## Table of change in volume per atom and distance to the site's neighbours for point defects in crystals that contain selenium

For 14 point defects in crystals that contain selenium, the table shows the change in volume per atom and distance to the site's neighbours. These were obtained from r2SCAN+D3(BJ) calculations in VASP.

```
crystal      crystal structure                      defect  change in volume (%)  mean distance to neighbours (Å)
GaSe                     P-6m2                      25% Ir                 -9.60                             2.44
TaSe2                      R3m                       25% P                 -3.62                             2.45
ZrHfTi2Se8                P3m1                     12.5% P                 -2.31                             2.47
InSe                     P-6m2  Ir-doped, cell of 32 atoms                 -1.71                             2.44
ZrHf2Te3Se3               P3m1                    8.33% Cl                 -0.89                             2.67
Ga2SeS                   P-6m2                     12.5% P                 -0.53                             2.31
W2TeSe2S                  P3m1                     5.56% P                 -0.37                             2.38
NbMoSe3S                  P3m1                      25% Ta                  0.06                             2.52
GaInSeS                    R3m  Cl-doped, cell of 32 atoms                  0.29                             2.73
Sn2Se3S                   P2/m                    12.5% Sb                  0.52                             2.70
Hf4TeSe7                    Pm                    7.14% Bi                  1.34                             3.02
WSe2                  P6_3/mmc  Mg-doped, cell of 24 atoms                  1.98                             2.61
MoSe2                 P6_3/mmc                      25% In                  5.19                             2.69
NbSe2                CdI2 type                      25% Bi                 10.48                             2.81
```

At the top of the range in distance to the site's neighbours stands Hf4TeSe7 with 7.14% Bi, with 3.02 Å. At the bottom stands Ga2SeS with 12.5% P, with 2.31 Å. Crystals with a larger change in volume per atom mostly have a larger distance to the site's neighbours as well. There are exceptions. The tendency fails for Ga2SeS with 12.5% P and TaSe2 with 25% P. Of the two, Ga2SeS with 12.5% P has the larger change in volume per atom, with -0.53 % against -3.62 %. But the distance to the site's neighbours of Ga2SeS with 12.5% P is smaller: 2.31 Å against 2.45 Å.